## Calculated substitution energy, change in volume per atom and density of states near the Fermi level, antimony-doped crystals that contain sulfur

The table lists substitution energy, change in volume per atom and density of states near the Fermi level for 13 antimony-doped crystals that contain sulfur. We compute all values with PBE+D3(BJ) in VASP 6.6.1.

| crystal | crystal structure | defect | substitution energy (eV) | change in volume (%) | DOS within 0.4 eV of the Fermi level (states/eV per atom) |
|---|---|---|---|---|---|
| NbWMo2S8 | P3m1 | Sb-doped, cell of 36 atoms | 4.88 | 2.5 | 0.269 |
| NbWS4 | R3m | Sb-doped, cell of 24 atoms | 4.79 | 3.4 | 0.244 |
| NbMo3S8 | Pmm2 | Sb-doped, cell of 24 atoms | 2.16 | 2.5 | 0.271 |
| TiMoSeS3 | P3m1 | Sb-doped, cell of 24 atoms | 2.07 | 2.5 | 0.354 |
| VW2MoS8 | Pmm2 | Sb-doped, cell of 24 atoms | 5.34 | 4.0 | 0.371 |
| HfTiSn2S8 | Cm | Sb-doped, cell of 24 atoms | 0.34 | 0.5 | 0.145 |
| Pt4Te3Se3S2 | P3m1 | Sb-doped, cell of 36 atoms | -0.20 | -0.2 | 0.304 |
| VMoSeS3 | P3m1 | Sb-doped, cell of 24 atoms | 1.76 | -0.4 | 0.506 |
| ReMoSn2S8 | Pmm2 | Sb-doped, cell of 24 atoms | 0.50 | -0.3 | 0.343 |
| ReMoTeS3 | P3m1 | Sb-doped, cell of 24 atoms | -0.19 | 0.0 | 0.275 |
| ReMoTe2S2 | P3m1 | Sb-doped, cell of 24 atoms | -0.31 | -0.1 | 0.314 |
| Ta2PdS6 | C2/m | Sb-doped, cell of 27 atoms | 1.98 | 1.2 | 0.262 |
| MoSnSe2S2 | P3m1 | Sb-doped, cell of 24 atoms | 0.42 | 2.1 | 0.229 |

We see a general tendency for a higher substitution energy to go with a larger change in volume per atom. Sb-doped VMoSeS3 and Sb-doped ReMoTeS3 do not fit the tendency. With the higher substitution energy (1.76 eV against -0.19 eV), Sb-doped VMoSeS3 still has the smaller change in volume per atom (-0.4 % against 0.0 %). Among these crystals, 3 contain tungsten. Their change in volume per atom averages 3.3 %, while the rest average 0.8 %. Sb-doped VW2MoS8 has the largest change in volume per atom in the table, at 4.0 %, and Sb-doped VMoSeS3 the smallest, at -0.4 %.

All defects here are neutral. Their energies assume that atoms are exchanged with the pure elements.